Crystals that contain gallium: computed density of states at the Fermi level and net spin moment per atom

The table summarizes the density of states at the Fermi level and net spin moment per atom computed for 6 crystals that contain gallium, using the PBEsol method as implemented in VASP. The values of the mean atomic mass are derived from the composition alone and are not results of the calculations. It is not shown by such calculations that all of these crystals can be produced, and several are known only from theory.

\begin{tabular}{lrrrr}
\hline
crystal & structure & mean atomic mass (u) & DOS at the Fermi level (states/eV per atom) & net moment per atom (μB) \\
\hline
GaInCuO4 & R3m & 44.6 & 0.4 & 0.144 \\
Mn2AlGaGe2 & P4mm & 58.6 & 0.7 & 0.574 \\
Gd2GaAu2Sb & P-6m2 & 150.0 & 0.4 & 2.362 \\
Gd2GaAu2P & P-6m2 & 134.9 & 0.6 & 2.376 \\
Gd2GaAu2Bi & P-6m2 & 164.5 & 0.6 & 2.409 \\
CsEuGa4H4 & P2/m & 56.8 & 0.4 & 0.670 \\
\hline
\end{tabular}

In most cases, the mean atomic mass is higher where the net spin moment per atom is larger. One counterexample is found in Gd2GaAu2P, whose net spin moment per atom is larger than that of Gd2GaAu2Sb (2.376 μB against 2.362 μB) while its mean atomic mass is lower (134.9 u against 150.0 u).